Calculated with PBE in ABINIT 10.8.3, the minimum direct gaps of 7 crystals of space group P-6m2 are set out below. All crystal structures were relaxed beforehand with rev-vdW-DF2. The mean atomic mass is not a calculated result but follows from the formula.

```json
[
  {"crystal": "WMoSe2S2", "mean atomic mass (u)": 83.64, "minimum direct gap (eV)": 1.121},
  {"crystal": "ZnSnSeS", "mean atomic mass (u)": 73.78, "minimum direct gap (eV)": 1.083},
  {"crystal": "ZnPbSeS", "mean atomic mass (u)": 95.90, "minimum direct gap (eV)": 1.013},
  {"crystal": "BAs", "mean atomic mass (u)": 42.87, "minimum direct gap (eV)": 0.641},
  {"crystal": "ZnGeSeS", "mean atomic mass (u)": 62.26, "minimum direct gap (eV)": 0.603},
  {"crystal": "ZnCdSeS", "mean atomic mass (u)": 72.21, "minimum direct gap (eV)": 0.517},
  {"crystal": "CrWSe4", "mean atomic mass (u)": 91.95, "minimum direct gap (eV)": 0.461}
]
```

Within this set of crystals, the minimum direct gap cannot be read off from the mean atomic mass. The minimum direct gap follows no single direction through the series ZnGeSeS 0.603 eV, ZnSnSeS 1.083 eV, ZnPbSeS 1.013 eV. The minimum direct gap ranges from 0.461 eV for CrWSe4 to 1.121 eV for WMoSe2S2.